### Calculated defect formation energy and outward shift of the neighbours of aluminium vacancies

The following values of defect formation energy and outward shift of the neighbours were computed for 16 aluminium vacancies. All calculations were performed with PBEsol in VASP.

```
crystal,crystal structure,defect,defect formation energy (eV),mean outward shift of neighbours (Å)
GaAlN2,C222,"Al vacancy, −1.5% biaxial strain in the (110) plane, cell of 31 atoms",9.4,0.198
Al3GaSb4,P-43m,"Al vacancy, cell of 31 atoms",2.5,-0.354
AlGaIn2N4,P3m1,"Al vacancy, cell of 31 atoms",8.5,0.253
Zr2Al,P6_3/mmc,"Al vacancy, cell of 35 atoms",2.0,-0.041
Al,P6_3/mmc,"Al vacancy (site 2 of 2), cell of 47 atoms",0.7,-0.050
Al2InN3,P6_3mc,"Al vacancy (site 1 of 2), cell of 35 atoms",8.7,0.345
LaAl4Co,Pmma,"Al vacancy (next to 2 Co), cell of 23 atoms",2.3,0.068
ScAlInN3,P3m1,"Al vacancy, cell of 23 atoms",7.5,0.142
Al4Cd,R-3m,"Al vacancy (next to 9 Al and 3 Cd), cell of 34 atoms",0.6,-0.072
Al9CuAgIr,P4mm,"Al vacancy (next to 8 Al and 4 Ir), cell of 23 atoms",0.3,-0.094
Al6AsP5,Pm,"Al vacancy (site 2 of 6), cell of 23 atoms",4.8,-0.013
GaAl3As4,R3m,"Al vacancy (site 3 of 3), −2% biaxial strain in the (0001) plane, cell of 31 atoms",3.6,-0.199
La3Al11,Immm,"Al vacancy (12-fold site), cell of 27 atoms",0.9,-0.011
AlInO3,R3c,"Al vacancy, cell of 39 atoms",12.4,0.172
Al4PN3,P3m1,"Al vacancy (site 3 of 4), cell of 31 atoms",4.7,0.141
Al2Pt,antifluorite,"Al vacancy, cell of 47 atoms",2.6,-0.012
```

As a rule, though not without exceptions, the defect formation energy is higher for those crystals whose outward shift of the neighbours is larger. If the Al vacancy in La3Al11 is compared with the Al vacancy in GaAl3As4, the tendency is seen to be reversed. The outward shift of the neighbours of the Al vacancy in La3Al11 (−0.011 Å) is larger than that of the Al vacancy in GaAl3As4 (−0.199 Å), whereas its defect formation energy (0.9 eV) is lower than that of the Al vacancy in GaAl3As4 (3.6 eV). A further exception is given by the Al vacancy in Al and the Al vacancy in Al3GaSb4: the Al vacancy in Al has the larger outward shift of the neighbours (−0.050 Å against −0.354 Å), yet its defect formation energy of 0.7 eV is lower than the 2.5 eV found for the Al vacancy in Al3GaSb4. The outward shift of the neighbours ranges from −0.354 Å for the Al vacancy in Al3GaSb4 to 0.345 Å for the Al vacancy in Al2InN3. Each defect is neutral, and its energy is calculated for atoms exchanged with the pure elements.